The table lists the effective hole mass and band gap of 6 crystals that contain antimony, calculated with WC in Quantum ESPRESSO. The structures had been relaxed beforehand with PBE. The mean atomic mass column is taken from the formulas rather than computed.

\begin{tabular}{lrrrr}
\hline
crystal & structure & hole mass (mₑ) & band gap (eV) & mean atomic mass (u) \\
\hline
Al4SbP3 & Amm2 & 0.255 & 0.34 & 40 \\
Al4SbAs2P & Pm & 0.254 & 0.67 & 51 \\
Al2SbAs & P-4m2 & 0.179 & 1.03 & 63 \\
Al2SbAs & Pmc2\_1 & 0.214 & 0.77 & 63 \\
Al3Sb2As & Imm2 & 0.167 & 0.94 & 67 \\
Bi2Sb2Te3Se3 & Cm & 0.427 & 0.60 & 128 \\
\hline
\end{tabular}

In this set, the band gap is largest for Al2SbAs (P-4m2) (1.03 eV) and smallest for Al4SbP3 (0.34 eV). As the effective hole mass rises, the band gap mostly drops, though not in every case. Al2SbAs (P-4m2) runs against this trend: its effective hole mass is larger than that of Al3Sb2As (0.179 mₑ against 0.167 mₑ), yet its band gap, at 1.03 eV, is larger than the 0.94 eV of Al3Sb2As.